**Table: density, formation energy and mean nearest-neighbour distance, crystals that contain tin**

Table of density, formation energy and mean nearest-neighbour distance, calculated with LDA in VASP 6.6.1, covering 6 crystals that contain tin. Unlike the other columns, the mean atomic mass follows from the formula alone.

| crystal | density (g/cm³) | mean atomic mass (u) | formation energy (eV/atom) | mean nearest-neighbour distance (Å) |
|---|---|---|---|---|
| InNiSn (Cm) | 8.64 | 97.4 | -0.247 | 2.613 |
| La2SnPbO6 (R3) | 7.48 | 70.0 | -2.721 | 2.168 |
| In2Sn (antifluorite) | 6.63 | 116.1 | 0.062 | 3.048 |
| InNi6Sn (P-6m2) | 10.06 | 73.2 | -0.190 | 2.496 |
| AgAu3Sn4 (R3) | 11.68 | 146.7 | -0.124 | 2.815 |
| TaAlSn2O6 (P4/mmm) | 7.69 | 54.1 | -2.513 | 2.044 |

Most crystals with a higher mean atomic mass have a larger mean nearest-neighbour distance too, but the trend is not strict. Against the trend, AgAu3Sn4 has a mean nearest-neighbour distance of 2.815 Å, smaller than the 3.048 Å of In2Sn, even though its mean atomic mass of 146.7 u is higher than the 116.1 u of In2Sn. The largest mean nearest-neighbour distance in the table is that of In2Sn (3.048 Å), the smallest that of TaAlSn2O6 (2.044 Å).